Mean nearest-neighbour distance, formation energy and density of states near the Fermi level of crystals of space group P-6m2

The table covers 15 crystals of space group P-6m2. Each row gives the mean nearest-neighbour distance, formation energy and density of states near the Fermi level as calculated with PBE+D3(BJ) in VASP.

```
crystal     mean nearest-neighbour distance (Å)  formation energy (eV/atom)  DOS within 0.2 eV of the Fermi level (states/eV per atom)
BiSbTe4                                   3.114                      0.0444                                                       0.70
NbSbTe2Se2                                2.840                     -0.3430                                                       0.68
ZrTeSe                                    2.806                     -0.9656                                                       0.43
TaBi2SbF2                                 2.797                     -0.6790                                                       0.37
VGaTe4                                    2.757                     -0.0753                                                       0.78
NbSbP2Br2                                 2.693                      0.0191                                                       0.57
TiTeSe                                    2.668                     -0.7673                                                       0.64
ReSnSe4                                   2.635                     -0.0564                                                       0.53
WPCl                                      2.504                      0.0059                                                       0.64
CdHgPF                                    2.491                     -0.6313                                                       0.14
ZrReS4                                    2.476                     -0.8945                                                       0.59
MoPF                                      2.379                     -0.5819                                                       0.78
VAlS4                                     2.372                     -0.7433                                                       0.65
In2CdGeO6                                 2.007                     -1.3544                                                       0.09
GeC7                                      1.573                      1.1729                                                       0.05
```

The extremes of the formation energy are GeC7 at 1.1729 eV/atom and In2CdGeO6 at -1.3544 eV/atom. Sorting by formation energy does not put the density of states near the Fermi level in any recognizable order.

The calculations do not settle whether each of these crystals can be made. Some are paper structures only.